Consider 10 point defects in crystals that contain nitrogen. For each of them, gap between filled and empty levels and maximum shift of a host atom were calculated with PBE, using VASP 6.6.1, and the results are collected in the table.

```
crystal     crystal structure                                               defect  gap between filled and empty levels (eV)  max. shift of a host atom (Å)
Si4GeSnN8                  Pm           Si vacancy (site 3 of 4), cell of 27 atoms                                       0.5                           1.64
Si3GeSn2N8                 Pm            N vacancy (site 7 of 8), cell of 27 atoms                                       0.0                           0.82
GaInN2                   P3m1           Ga vacancy (site 3 of 3), cell of 35 atoms                                       0.0                           0.43
Si2GeN4                    Cc            N vacancy (site 1 of 4), cell of 27 atoms                                       0.3                           0.28
Al3Ga2InN6                 Cm    In-on-Al antisite (site 3 of 3), cell of 36 atoms                                       1.8                           0.23
ScAl2InN4                P2/m                  Al-on-In antisite, cell of 32 atoms                                       1.9                           0.16
Zn2SiGeN4                  Pc                  Si-on-Ge antisite, cell of 32 atoms                                       2.6                           0.11
Al2GaN3                  P3m1            N vacancy (site 1 of 6), cell of 47 atoms                                       0.0                           0.09
ZnGeN2                    R3m  N vacancy (next to 3 Ge and 1 Zn), cell of 27 atoms                                       0.0                           0.06
ScGaN2                   R-3m                  Ga-on-Sc antisite, cell of 28 atoms                                       1.8                           0.06
```

Among the crystals, 4 contain silicon. Their mean maximum shift of a host atom is 0.71 Å, while that of the others is 0.17 Å. No clear connection between gap between filled and empty levels and maximum shift of a host atom can be read from these values.